### Density of states near the Fermi level, density and volume per atom of crystals of space group R-3m that contain germanium

Calculated values of density of states near the Fermi level, density and volume per atom for 9 crystals of space group R-3m that contain germanium follow. Method: PBEsol. Program: GPAW.

```
crystal     DOS within 0.2 eV of the Fermi level (states/eV per atom)  density (g/cm³)  volume per atom (Å³)
Co3Ge2Te2                                                       1.004             8.47                16.173
ZrMoGe2                                                         0.673             7.69                17.935
Co3Ge2Se2                                                       0.658             7.97                14.287
Co3Ge2S2                                                        0.629             6.92                13.232
NiRuGe4                                                         0.473             7.83                15.920
Li4InAgGe2                                                      0.319             5.21                15.750
GeP3                                                            0.217             4.03                17.054
CoNiSi2Ge2                                                      0.200             6.41                13.772
ZnGeS2                                                          0.094             4.82                17.392
```

The density shows no clear dependence on the volume per atom in these data. Density equals the mean atomic mass divided by the volume per atom. With mass in u and volume in Å³, multiplying by 1.6605 gives g/cm³. The volume per atom rises at every step down the group: Co3Ge2S2 13.232 Å³, Co3Ge2Se2 14.287 Å³, Co3Ge2Te2 16.173 Å³.